The table below gives calculated values of the Fermi velocity and lattice parameter c for 13 crystals with the hcp structure. All calculations used LDA as implemented in VASP.

```
crystal,mean Fermi velocity (×10⁵ m/s),c (Å)
Yb,2.5,5.95
La,3.9,5.86
Y,2.6,5.49
In,14.3,5.45
Mg,10.5,5.11
Ge,14.6,4.98
Mo,5.2,4.79
Au,12.9,4.75
Zn,14.7,4.73
Ag,12.9,4.63
Os,8.1,4.30
Ni,2.2,3.98
Fe,3.9,3.81
```

For these crystals, knowing the lattice parameter c gives little indication of the Fermi velocity. At 14.7 ×10⁵ m/s, the Fermi velocity of Zn is the highest in the table. That of Ni, 2.2 ×10⁵ m/s, is the lowest.